### Crystals of two elements, calculated effective hole mass, mean nearest-neighbour distance and density

The following table contains calculated values of the effective hole mass, mean nearest-neighbour distance and density for 10 crystals of two elements. The calculations were carried out in VASP with vdW-DF-cx. It should be noted that the mean atomic mass is taken from the formula rather than from the calculations.

<table>
<tr><th>crystal</th><th>structure</th><th>mean atomic mass (u)</th><th>hole mass (mₑ)</th><th>mean nearest-neighbour distance (Å)</th><th>density (g/cm³)</th></tr>
<tr><td>SiC</td><td>zinc blende</td><td>20.05</td><td>0.5</td><td>1.892</td><td>3.2</td></tr>
<tr><td>KN3</td><td>R-3m</td><td>20.28</td><td>2.4</td><td>1.604</td><td>1.7</td></tr>
<tr><td>SnC7</td><td>P-43m</td><td>25.35</td><td>0.4</td><td>1.715</td><td>5.2</td></tr>
<tr><td>MgS</td><td>wurtzite</td><td>28.18</td><td>0.7</td><td>2.451</td><td>2.1</td></tr>
<tr><td>Li2Se</td><td>antifluorite</td><td>30.95</td><td>0.6</td><td>2.608</td><td>2.8</td></tr>
<tr><td>ZnS</td><td>wurtzite</td><td>48.72</td><td>0.4</td><td>2.330</td><td>4.2</td></tr>
<tr><td>Na2Se3</td><td>Cmc2_1</td><td>56.58</td><td>0.7</td><td>2.699</td><td>3.9</td></tr>
<tr><td>SnC</td><td>zinc blende</td><td>65.36</td><td>0.2</td><td>2.186</td><td>6.7</td></tr>
<tr><td>CdS</td><td>wurtzite</td><td>72.23</td><td>0.3</td><td>2.536</td><td>4.8</td></tr>
<tr><td>PbS</td><td>P6_3/mmc</td><td>119.63</td><td>0.3</td><td>2.862</td><td>6.3</td></tr>
</table>

For most entries, a larger effective hole mass is accompanied by a lower density. Na2Se3 and Li2Se run against this tendency. Although Na2Se3 has the larger effective hole mass (0.7 mₑ, compared with 0.6 mₑ for Li2Se), its density of 3.9 g/cm³ is higher than the 2.8 g/cm³ of Li2Se. In this set, the effective hole mass is largest for KN3 and smallest for SnC, with values of 2.4 mₑ and 0.2 mₑ.